**Crystals of two elements: minimum optical phonon frequency and minimum direct gap**

The table lists the minimum optical phonon frequency and minimum direct gap of 11 crystals of two elements, calculated with rev-vdW-DF2 in VASP 6.6.1. Unlike the other columns, the mean atomic mass comes from the formula, not from the calculations.

| crystal | structure | min. optical phonon at Γ (cm⁻¹) | mean atomic mass (u) | minimum direct gap (eV) |
|---|---|---|---|---|
| As2O3 | Fd-3m | 81 | 39.6 | 4.1 |
| SiBr3 | C2/m | 23 | 66.9 | 3.8 |
| SiCl3 | C2/m | 27 | 33.6 | 4.9 |
| Li2S | antifluorite | 331 | 15.3 | 4.2 |
| AlS | R-3m | 88 | 29.5 | 2.5 |
| MoS2 | R3m | 281 | 53.4 | 1.7 |
| P2O3 | Fd-3m | 94 | 22.0 | 4.2 |
| GeO2 | CdI2 type | 414 | 34.9 | 2.7 |
| BN | Fmm2 | 745 | 12.4 | 4.5 |
| SiSe2 | Ibam | 54 | 62.0 | 1.7 |
| InSe | P-6m2 | 14 | 96.9 | 0.1 |

The highest minimum optical phonon frequency belongs to BN, at 745 cm⁻¹, and the lowest minimum optical phonon frequency to InSe, at 14 cm⁻¹. Crystals with a higher mean atomic mass mostly have a lower minimum optical phonon frequency.

The tendency does not hold for MoS2 against SiCl3. With a mean atomic mass of 53.4 u against 33.6 u, MoS2 still has a minimum optical phonon frequency of 281 cm⁻¹, which is higher than the 27 cm⁻¹ of SiCl3. The mean minimum optical phonon frequency is 35 cm⁻¹ among the 3 crystals that contain silicon and 256 cm⁻¹ among the rest.